Calculated density of states near the Fermi level and volume per atom of crystals of four elements

The following table gives calculated values of density of states near the Fermi level and volume per atom for 8 crystals of four elements. All values were obtained with r2SCAN+D3(BJ) in VASP.

| crystal | structure | DOS within 0.2 eV of the Fermi level (states/eV per atom) | volume per atom (Å³) |
|---|---|---|---|
| ZrHfTe2Se2 | P2/m | 0.08 | 28.3 |
| ReMoTe2Se2 | P3m1 | 0.61 | 22.9 |
| WSnTeS3 | P3m1 | 0.53 | 22.2 |
| TiMoTe2S2 | P3m1 | 0.29 | 22.2 |
| NbAlAs2Cl2 | P2/m | 0.36 | 20.7 |
| TiWTeS3 | P3m1 | 0.43 | 20.5 |
| MgHg2SnO5 | P3m1 | 0.45 | 13.6 |
| AlB3P2N2 | P3m1 | 0.16 | 10.8 |

ZrHfTe2Se2 stands at the upper end of the range, with a volume per atom of 28.3 Å³, and AlB3P2N2 at the lower end, with 10.8 Å³. Comparing the volume per atom with the density of states near the Fermi level across the table reveals no consistent pattern. Of the crystals in the table, 5 contain tellurium. Their mean volume per atom is 23.2 Å³, while that of the remaining crystals is 15.0 Å³.